## A table of band gap, ionisation energy and surface energy for films that contain selenium

The table below lists the band gap, ionisation energy and surface energy of 9 films that contain selenium, all calculated with PBEsol in GPAW.

```json
[
  {"crystal": "BiSeCl(001)", "crystal structure": "Pnma", "film": "11.2 Å", "band gap (eV)": 1.6, "ionisation energy (eV)": 5.932, "surface energy (J/m²)": 0.10},
  {"crystal": "AlInTl2Se4(100)", "crystal structure": "I-42m", "film": "8.0 Å", "band gap (eV)": 1.0, "ionisation energy (eV)": 5.795, "surface energy (J/m²)": 0.19},
  {"crystal": "ZnSe(10-10)", "crystal structure": "wurtzite", "film": "10.4 Å", "band gap (eV)": 1.7, "ionisation energy (eV)": 5.654, "surface energy (J/m²)": 0.37},
  {"crystal": "MgZn3SeS3(010)", "crystal structure": "Cm", "film": "9.7 Å", "band gap (eV)": 2.5, "ionisation energy (eV)": 6.092, "surface energy (J/m²)": 0.45},
  {"crystal": "GeSe2(110)", "crystal structure": "I-42d", "film": "12.2 Å", "band gap (eV)": 1.4, "ionisation energy (eV)": 6.072, "surface energy (J/m²)": 0.52},
  {"crystal": "Ag2Se(100)", "crystal structure": "Cmcm", "film": "6.9 Å", "band gap (eV)": 1.1, "ionisation energy (eV)": 5.222, "surface energy (J/m²)": 0.39},
  {"crystal": "CdSe(10-10)", "crystal structure": "wurtzite", "film": "3.7 Å", "band gap (eV)": 1.7, "ionisation energy (eV)": 5.608, "surface energy (J/m²)": 0.27},
  {"crystal": "Pb4TeSe2S(100)", "crystal structure": "C2/m", "film": "7.1 Å", "band gap (eV)": 0.2, "ionisation energy (eV)": 5.146, "surface energy (J/m²)": 0.65},
  {"crystal": "Pb2TeSe(100)", "crystal structure": "C2/m", "film": "21.7 Å", "band gap (eV)": 0.4, "ionisation energy (eV)": 4.071, "surface energy (J/m²)": 0.39}
]
```

In general, the band gap and the ionisation energy go up together, although not in every case. ZnSe(10-10) and GeSe2(110) depart from this pattern. The band gap is larger for ZnSe(10-10) (1.7 eV) than for GeSe2(110) (1.4 eV), yet the ionisation energy of ZnSe(10-10), at 5.654 eV, is lower than the 6.072 eV found for GeSe2(110). Likewise, for CdSe(10-10) and AlInTl2Se4(100) the band gap is larger for CdSe(10-10) (1.7 eV against 1.0 eV), but the ionisation energy does not go along with it: 5.608 eV for CdSe(10-10) is lower than 5.795 eV for AlInTl2Se4(100). MgZn3SeS3(010) comes out with the largest band gap in the table, 2.5 eV, while Pb4TeSe2S(100) has the smallest, 0.2 eV.